## Calculated gap between filled and empty levels and maximum atomic spin moment of point defects in crystals that contain sulfur

Listed below are gap between filled and empty levels and maximum atomic spin moment of 10 point defects in crystals that contain sulfur. Every value was calculated with mBJ using VASP. All structures come from an earlier relaxation with r2SCAN, a different method.

| crystal | crystal structure | defect | gap between filled and empty levels (eV) | max. spin moment of an atom (μB) |
|---|---|---|---|---|
| ZnS | R3m | 5% Sb | 0.0 | 0.3 |
| CdS | wurtzite | Cd interstitial, cell of 37 atoms | 0.4 | 0.0 |
| AlPS4 | I-4 | Al-on-P antisite, cell of 30 atoms | 1.1 | 0.3 |
| Pb2SO5 | C2/m | 12.5% In | 2.9 | 0.6 |
| ZnGa2S4 | I-4 | Sb-doped, cell of 35 atoms | 1.1 | 0.3 |
| PbSnS2 | Amm2 | S-on-Pb antisite, cell of 24 atoms | 0.4 | 0.8 |
| BeS | zinc blende | 6.25% As | 0.0 | 0.3 |
| Ge2Se3S | C2 | 16.7% As | 1.0 | 0.4 |
| NaCrS2 | R-3m | Cr vacancy, cell of 27 atoms | 0.0 | 2.7 |
| InAgS2 | I-42d | In-on-Ag antisite, cell of 32 atoms | 0.2 | 0.0 |

Across the table, the gap between filled and empty levels and the maximum atomic spin moment vary without a clear connection.